For 8 crystals that contain rhodium, the table gives the degree of spin polarisation near the Fermi level and Drude plasma energy. These are calculated values, obtained with PBE in VASP.

| crystal | degree of spin polarisation (%) | Drude plasma energy (eV) |
|---|---|---|
| Co3Rh (R-3m) | 54 | 6.467 |
| CoRh (P4/mmm) | 29 | 7.234 |
| CoRhRu2 (P-6m2) | 3 | 6.367 |
| Co2NiRh (Pmm2) | 43 | 5.148 |
| NiPt2Rh (P3m1) | 31 | 6.418 |
| Co2RhW (P4/mmm) | 17 | 3.978 |
| FeRh (CsCl type) | 80 | 5.743 |
| Al3Co2Rh (P4/mmm) | 32 | 3.776 |

The Drude plasma energy does not appear to depend in any clear way on the degree of spin polarisation near the Fermi level for these crystals. The highest Drude plasma energy in the table belongs to CoRh, at 7.234 eV. At the other end, Al3Co2Rh has the lowest Drude plasma energy, at 3.776 eV.